Computed density and volume per atom for crystals that contain gallium

Using SIESTA at the vdW-DF-cx level, the density and volume per atom were worked out for 9 crystals that contain gallium, as the table shows. Unlike the other columns, the mean atomic mass required no calculation beyond the formula.

```json
[
  {"crystal": "Al2GaSbAs2", "structure": "P3m1", "density (g/cm³)": 4.26, "volume per atom (Å³)": 25.7, "mean atomic mass (u)": 66},
  {"crystal": "GaInAs2", "structure": "P3m1", "density (g/cm³)": 5.27, "volume per atom (Å³)": 26.4, "mean atomic mass (u)": 84},
  {"crystal": "GaInSbP", "structure": "Pmm2", "density (g/cm³)": 5.06, "volume per atom (Å³)": 27.7, "mean atomic mass (u)": 84},
  {"crystal": "GaInTe2", "structure": "I4/mcm", "density (g/cm³)": 6.21, "volume per atom (Å³)": 29.4, "mean atomic mass (u)": 110},
  {"crystal": "GaInN2", "structure": "P3m1", "density (g/cm³)": 6.40, "volume per atom (Å³)": 13.8, "mean atomic mass (u)": 53},
  {"crystal": "GaBO3", "structure": "R-3c", "density (g/cm³)": 4.87, "volume per atom (Å³)": 8.8, "mean atomic mass (u)": 26},
  {"crystal": "AlGa2Sb3", "structure": "C222_1", "density (g/cm³)": 4.96, "volume per atom (Å³)": 29.7, "mean atomic mass (u)": 89},
  {"crystal": "ScGa2N3", "structure": "P3m1", "density (g/cm³)": 4.98, "volume per atom (Å³)": 12.6, "mean atomic mass (u)": 38},
  {"crystal": "GaAs", "structure": "zinc blende", "density (g/cm³)": 5.09, "volume per atom (Å³)": 23.6, "mean atomic mass (u)": 72}
]
```

The volume per atom ranged from 8.8 Å³ for GaBO3 to 29.7 Å³ for AlGa2Sb3. Where the mean atomic mass was higher, the volume per atom was usually larger too. One exception was GaInTe2 compared with AlGa2Sb3. Its mean atomic mass was higher, at 110 u versus 89 u, but its volume per atom, at 29.4 Å³, was smaller than the 29.7 Å³ of AlGa2Sb3. The mean volume per atom was 27.7 Å³ for the 3 crystals that contain antimony and 19.1 Å³ for the remainder.